We calculate the density, mean nearest-neighbour distance and formation energy of 14 crystals of space group Pm with PBE+D3(BJ), using the unnamed code, and collect the results in the table below. The formula alone fixes the mean atomic mass, so this column does not come from the calculations.

```
crystal      density (g/cm³)  mean nearest-neighbour distance (Å)  mean atomic mass (u)  formation energy (eV/atom)
Al3B5N8                 2.55                                1.520                 15.44                       -0.78
Al3B5P8                 2.71                                1.985                 23.92                       -0.04
CrMoS6                  2.87                                2.087                 42.54                       -0.23
CrMoSO5                 3.15                                1.723                 32.50                       -1.51
CrMoO6                  3.39                                1.667                 30.49                       -1.76
As2SeSBrCl              4.40                                2.498                 62.70                       -0.42
Al3B5As8                4.71                                2.078                 45.90                        0.19
NbInSe2S2               5.19                                2.521                 71.63                       -0.63
Al3B5Sb8                5.43                                2.237                 69.32                        0.42
NbWMo2S8                5.76                                2.404                 60.43                       -1.04
V2W2SeS7                6.19                                2.368                 64.41                       -0.92
HfWMo2Se3S5             6.88                                2.454                 79.29                       -0.93
W3MoSe8                 8.70                                2.543                106.60                       -0.48
W3MoTe4Se4              9.10                                2.614                122.81                       -0.31
```

Of all entries, W3MoTe4Se4 shows the largest mean nearest-neighbour distance (2.614 Å) and Al3B5N8 the smallest (1.520 Å). You can see a tendency for the mean atomic mass to be higher where the mean nearest-neighbour distance is larger. The tendency breaks for As2SeSBrCl and Al3B5Sb8. With 2.498 Å against 2.237 Å, the mean nearest-neighbour distance of As2SeSBrCl is larger, yet its mean atomic mass (62.70 u) is lower than that of Al3B5Sb8 (69.32 u).